Table of formation energy, volume per atom, Young's modulus and bulk modulus, crystals of space group P-43m

The table lists the formation energy, volume per atom, Young's modulus and bulk modulus of 11 crystals of space group P-43m, calculated with PBE in GPAW 26.7.0.

```
crystal      formation energy (eV/atom)  volume per atom (Å³)  Young's modulus (GPa)  bulk modulus (GPa)
Zr3TiNi4Sn4                      -0.656                 18.89                    181               122.8
Al3InAs4                         -0.415                 24.88                     90                62.8
Al4Sb3As                         -0.234                 28.34                     78                53.4
AlIn3As4                         -0.299                 27.76                     69                49.1
Y4P2S3                           -1.383                 29.51                     28                47.7
Li4ZnCd3As4                      -0.488                 20.24                     74                46.2
Hg4TeS3                          -0.169                 29.32                     37                45.5
Cd4TeSe3                         -0.578                 31.07                     40                42.7
Mg4TeSe3                         -1.147                 28.63                     40                42.1
Na3Li4AgSe4                      -0.992                 22.14                     34                31.8
Rb4SnS4                          -0.963                 35.35                     17                13.5
```

A higher Young's modulus mostly goes with a higher bulk modulus in this table. One case against the trend: for Mg4TeSe3 the Young's modulus is 40 GPa and the bulk modulus is 42.1 GPa, for Y4P2S3 the Young's modulus is 28 GPa and the bulk modulus is 47.7 GPa. The higher Young's modulus here comes with the lower bulk modulus.

Averaged over the 3 crystals that contain sulfur, the Young's modulus is 27 GPa. Averaged over the others, it is 76 GPa. The highest Young's modulus belongs to Zr3TiNi4Sn4, at 181 GPa. The lowest Young's modulus belongs to Rb4SnS4, at 17 GPa.